Crystals that contain oxygen: calculated minimum optical phonon frequency and density

The minimum optical phonon frequency and density reported here for 17 crystals that contain oxygen are calculated values. I obtained them with SevenNet-l3i5, as implemented in SevenNet, and list them in the table.

```
crystal     structure  min. optical phonon at Γ (cm⁻¹)  density (g/cm³)
ScTaO4           Pnc2                              128             6.70
Ba2TaGaO6       Fm-3m                              122             7.61
ScTaO4            P-1                              105             7.14
ThTi2O6          C2/m                               99             5.94
ZrHfGe2O8          Pm                               68             6.34
Mg2ZnGeO4        P4mm                               62             4.24
ScTiBi2O6          R3                               57             7.52
RbLaSn2O6      P4/mmm                               28             6.60
Sr3ZrHfO7        I4mm                              −37             5.86
Ca3NbAlO7        I4mm                              −48             3.84
ZrNbPb2O6        Pmm2                              −63             7.90
Zr2HfPb3O9       Amm2                              −64             8.31
Li2BiSbO4        Pmma                             −201             6.17
Ti2SnPb3O9     P4/mmm                             −204             8.32
AuPbOF         P4/nmm                             −229            11.18
GePbH2O4        I-42d                             −690             5.95
MoGeH2O6          R-3                            −1538             5.25
```

I find the highest density for AuPbOF (11.18 g/cm³) and the lowest density for Ca3NbAlO7 (3.84 g/cm³). In this table I find no clear relation between the minimum optical phonon frequency and the density. The mean density is 8.33 g/cm³ among the 5 crystals that contain lead and 6.10 g/cm³ among those that do not. Negative values in the table of phonon frequencies stand for imaginary frequencies. Where they appear, the structure is not stable in the form considered here.